Here are 6 point defects in crystals that contain magnesium. For each one the table gives the change in volume per atom, maximum gap near the Fermi level and distance to the site's neighbours. These are calculated values, from PBE runs in Quantum ESPRESSO 7.5.

```
crystal      crystal structure                                           defect  change in volume (%)  max. gap near the Fermi level (eV)  mean distance to neighbours (Å)
Li2MgPbP2O8                P-3                                          12.5% N                  2.21                                 2.9                           1.6595
Mg2AlGa3O8                  Cm                                          12.5% F                  6.18                                 1.8                           2.1886
MgZnO2                      Cm  25% La, −2% biaxial strain in the (10-10) plane                  8.58                                 1.2                           2.2762
CaMgF4                    Cmmm                       Li-doped, cell of 24 atoms                  2.43                                 6.8                           2.3402
MgZnCd2Te4                 I-4                       Au-doped, cell of 32 atoms                 −0.98                                 0.9                           2.7863
MgCd2Te2Se                P3m1                       Bi-doped, cell of 24 atoms                  2.41                                 0.3                           2.8849
```

Li-doped CaMgF4 has the largest maximum gap near the Fermi level in the table, at 6.8 eV. Bi-doped MgCd2Te2Se has the smallest maximum gap near the Fermi level, at 0.3 eV. Compare the distance to the site's neighbours with the maximum gap near the Fermi level. In most cases the crystal whose distance to the site's neighbours is larger has the smaller maximum gap near the Fermi level. Li-doped CaMgF4 and Mg2AlGa3O8 with 12.5% F break the pattern. With 2.3402 Å against 2.1886 Å, Li-doped CaMgF4 has the larger distance to the site's neighbours. Its maximum gap near the Fermi level of 6.8 eV is larger than the 1.8 eV of Mg2AlGa3O8 with 12.5% F.